# Calculated density and volume per atom for crystals that contain ruthenium

I used UPET with PET-OMat-S to calculate the density and volume per atom of the 11 crystals that contain ruthenium in this table. I did not calculate the mean atomic mass. It is fixed by the formula of each crystal.

| crystal | density (g/cm³) | mean atomic mass (u) | volume per atom (Å³) |
|---|---|---|---|
| TiRu (P4/nmm) | 8.20 | 74 | 15.08 |
| CuRu2 (fluorite) | 9.82 | 89 | 14.98 |
| NiPdRuSi6 (Imm2) | 5.41 | 48 | 14.81 |
| TaRu3 (R-3m) | 13.58 | 121 | 14.80 |
| RuMo3Si4 (P-6m2) | 7.20 | 63 | 14.45 |
| Al2Ru (Cmcm) | 6.12 | 52 | 14.02 |
| IrRu3 (P-3m1) | 14.73 | 124 | 13.96 |
| RhRu (C2/m) | 12.18 | 102 | 13.91 |
| Co2Ru4WMo (P-6m2) | 12.15 | 100 | 13.70 |
| RuSi (WC type) | 7.91 | 65 | 13.56 |
| Ni3Ru (R-3m) | 9.82 | 69 | 11.71 |

The volume per atom and the density do not appear to be related in any clear way here. For the density I divide the mean atomic mass (in u) by the volume per atom (in Å³) and multiply by 1.6605, which gives g/cm³.

Similar volume per atom does not mean similar density here: NiPdRuSi6 (14.81 Å³, 5.41 g/cm³) and TaRu3 (14.80 Å³, 13.58 g/cm³). The volume per atom ranges from 11.71 Å³ for Ni3Ru to 15.08 Å³ for TiRu.